Calculated electron affinity, minimum direct gap and ionisation energy of films with (10-10) faces

This table covers 7 films with (10-10) faces. The electron affinity, minimum direct gap and ionisation energy shown for each were calculated with r2SCAN, with the unnamed code as the code. We took structures that had already been relaxed with PBE.

| crystal | crystal structure | film | electron affinity (eV) | minimum direct gap (eV) | ionisation energy (eV) |
|---|---|---|---|---|---|
| SiGe(10-10) | R-3m | 4.6 Å, H-capped | 3.0 | 2.265 | 5.27 |
| ZnO(10-10) | – | 14 Å, Zn at the surface | 4.8 | 1.208 | 6.02 |
| Ga6Sb3AsP2(10-10) | P31m | 6.2 Å | 4.6 | 1.167 | 5.26 |
| Mg2Zn3SnSe3S3(10-10) | P31m | 12.1 Å | 3.3 | 1.861 | 5.18 |
| Cd6TeSe2S3(10-10) | P31m | 19.5 Å | 4.5 | 1.409 | 5.87 |
| MgZn3CdHgO6(10-10) | – | 10 Å, Hg at the surface | 4.7 | 1.583 | 6.26 |
| MgZn4O5(10-10) | – | 14 Å, Mg at the surface | 3.8 | 1.513 | 5.30 |

The largest electron affinity in the table belongs to ZnO(10-10) (4.8 eV), and the smallest to SiGe(10-10) (3.0 eV). The electron affinity and the minimum direct gap mostly move in opposite directions here. A crystal with a larger electron affinity usually has a smaller minimum direct gap. The trend does not hold for MgZn3CdHgO6(10-10) and Cd6TeSe2S3(10-10). The electron affinity is 4.7 eV for MgZn3CdHgO6(10-10) and 4.5 eV for Cd6TeSe2S3(10-10), while the minimum direct gap is 1.583 eV for MgZn3CdHgO6(10-10), which is larger than the 1.409 eV of Cd6TeSe2S3(10-10).